The table below collects the volume per atom, elastic constant C33 and elastic constant C44 of 10 crystals of space group P-6m2, all of which were calculated at the MACE-MPA-0 level with MACE 0.3.16.

\begin{tabular}{lrrr}
\hline
crystal & volume per atom (Å³) & C33 (GPa) & C44 (GPa) \\
\hline
Ca3TaAs2C & 22.747 & 95 & 17.8 \\
Li6CS & 12.054 & 115 & 22.2 \\
Y2Te2S & 34.837 & 121 & 8.9 \\
Na2GeSnO4 & 14.713 & 152 & 45.4 \\
LaNi4Au & 16.023 & 227 & 54.5 \\
ScHf4AlN2 & 16.534 & 232 & 67.1 \\
HfTaGaCo3 & 13.590 & 250 & 33.3 \\
TaAlCo6 & 11.858 & 344 & 58.6 \\
Co4PtGe & 12.453 & 367 & 26.5 \\
CoRu7 & 13.559 & 579 & 163.1 \\
\hline
\end{tabular}

On the whole, the elastic constant C33 and the elastic constant C44 rise together: where the elastic constant C33 is higher, the elastic constant C44 is usually higher too. One departure from the trend concerns Co4PtGe and LaNi4Au. Although the elastic constant C33 of Co4PtGe is higher, at 367 GPa compared with 227 GPa, its elastic constant C44 is lower, 26.5 GPa against 54.5 GPa.